We look at 14 crystals that contain manganese in this table. The degree of spin polarisation near the Fermi level, net spin moment per atom and density of states near the Fermi level were calculated with LDA, using FLEUR MaX-R8.1. The structures used here come from an earlier relaxation with PBEsol.

| crystal | degree of spin polarisation (%) | net moment per atom (μB) | DOS within 0.2 eV of the Fermi level (states/eV per atom) |
|---|---|---|---|
| MnCrB8 (C2/m) | 28.02 | 0.036 | 0.2 |
| MnBe3 (Cu3Au type) | 59.95 | 0.183 | 0.6 |
| Nb2MnB2 (P4/mbm) | 19.66 | 0.058 | 0.6 |
| MnAlPb (P4/nmm) | 23.23 | 0.654 | 0.7 |
| Mn3Sn (I4/mmm) | 57.16 | 0.226 | 0.7 |
| RbMnSb (P4/nmm) | 17.40 | 1.318 | 0.8 |
| MnCoSi (P6_3/mmc) | 24.25 | 0.757 | 0.9 |
| MnCr4FeB4 (P4/m) | 4.96 | 0.199 | 0.9 |
| Mn3ZnN (Pm-3m) | 5.51 | 0.645 | 0.9 |
| CaMn2Sb2 (P-3m1) | 32.93 | 1.092 | 1.1 |
| MnFeMo2 (P4/mmm) | 22.71 | 0.481 | 1.3 |
| MnNi6Pd (P4/mmm) | 18.12 | 0.721 | 1.6 |
| MnFeCo5Pt (Pmmm) | 18.14 | 1.201 | 1.8 |
| SmMn2Si2 (I4/mmm) | 73.49 | 1.707 | 2.5 |

Compare the net spin moment per atom with the density of states near the Fermi level. On the whole, a larger net spin moment per atom comes with a higher density of states near the Fermi level. Compare RbMnSb with MnFeMo2. The net spin moment per atom is 1.318 μB for RbMnSb and 0.481 μB for MnFeMo2. By the tendency, you would expect the opposite of what we find: the density of states near the Fermi level of RbMnSb is lower, 0.8 states/eV per atom against 1.3 states/eV per atom. MnAlPb against MnCr4FeB4 breaks the tendency too. The net spin moment per atom is 0.654 μB for MnAlPb and 0.199 μB for MnCr4FeB4, so MnAlPb has the larger net spin moment per atom. Even so, MnAlPb has the lower density of states near the Fermi level, with 0.7 states/eV per atom against 0.9 states/eV per atom. Among the crystals that contain boron, 3 in all, the mean net spin moment per atom is 0.098 μB. Among the others it is 0.817 μB.